Listed below are 11 films with (100) faces that contain boron together with their work function, density of states near the Fermi level and surface energy, as calculated with r2SCAN using the unnamed plane-wave code.

| crystal | crystal structure | film | work function (eV) | DOS within 0.2 eV of the Fermi level (states/eV per atom) | surface energy (J/m²) |
|---|---|---|---|---|---|
| ScNbB2(100) | Pmn2_1 | 6.3 Å | 3.50 | 0.40 | 2.60 |
| AlBP2(100) | C2/m | 17.7 Å | 5.32 | 0.18 | 0.85 |
| LaBC(100) | I4mm | 6.0 Å | 3.38 | 0.34 | 1.30 |
| YNi2B2C(100) | I4/mmm | 3.5 Å | 4.26 | 0.50 | 2.30 |
| VCoB2(100) | I-4m2 | 4.4 Å | 4.61 | 0.78 | 3.91 |
| ZrCoBC(100) | P4/nmm | 5.0 Å | 4.31 | 0.63 | 3.11 |
| LaNiBP(100) | P4/nmm | 8.1 Å | 3.49 | 0.37 | 1.20 |
| RuB2(100) | Pmmn | 8.5 Å | 5.05 | 0.27 | 2.69 |
| Ni2B(100) | I4/mcm | 9.9 Å | 4.39 | 0.66 | 2.97 |
| Ti2BC(100) | P2_1/m | 8.7 Å | 3.11 | 0.33 | 1.75 |
| LuNi2B2C(100) | I4/mmm | 6.9 Å | 4.28 | 0.46 | 2.52 |

Among these crystals, VCoB2(100) has the highest surface energy, at 3.91 J/m², and AlBP2(100) the lowest, at 0.85 J/m². In general, a higher density of states near the Fermi level goes with a higher surface energy, although the trend is not strict. The trend does not hold for YNi2B2C(100) and RuB2(100). Although the density of states near the Fermi level of YNi2B2C(100) is higher, at 0.50 states/eV per atom compared with 0.27 states/eV per atom, its surface energy is lower: 2.30 J/m² against 2.69 J/m².